# Films with (11-20) faces that contain bismuth, calculated density of states near the Fermi level, band gap and surface energy

For 6 films with (11-20) faces that contain bismuth we have calculated the density of states near the Fermi level, band gap and surface energy with r2SCAN, and the runs were done in the unnamed code. The results are tabulated below.

```
crystal           crystal structure   film  DOS within 0.2 eV of the Fermi level (states/eV per atom)  band gap (eV)  surface energy (J/m²)
Hf4BiAsP2(11-20)              P-6m2  3.7 Å                                                       0.48           0.00                  1.126
Sc2BiP(11-20)              P6_3/mmc  9.4 Å                                                       0.53           0.00                  1.178
CuBi(11-20)               NiAs type  4.4 Å                                                       0.33           0.00                  0.474
TiAlBi2O6(11-20)                R-3  8.3 Å                                                       0.17           0.00                  0.777
AgPtBi2(11-20)                P-3m1  8.9 Å                                                       0.44           0.00                  0.670
AgSnBi(11-20)                  R-3m  9.0 Å                                                       0.42           0.00                  0.526
```

Of the crystals listed, Sc2BiP(11-20) has the highest surface energy, at 1.178 J/m², whilst CuBi(11-20) has the lowest, at 0.474 J/m². Density of states near the Fermi level and surface energy broadly go together here: a higher density of states near the Fermi level usually comes with a higher surface energy. Compare AgSnBi(11-20) and TiAlBi2O6(11-20). Although AgSnBi(11-20) has the higher density of states near the Fermi level (0.42 states/eV per atom, with 0.17 states/eV per atom for TiAlBi2O6(11-20)), its surface energy is lower, at 0.526 J/m² against 0.777 J/m².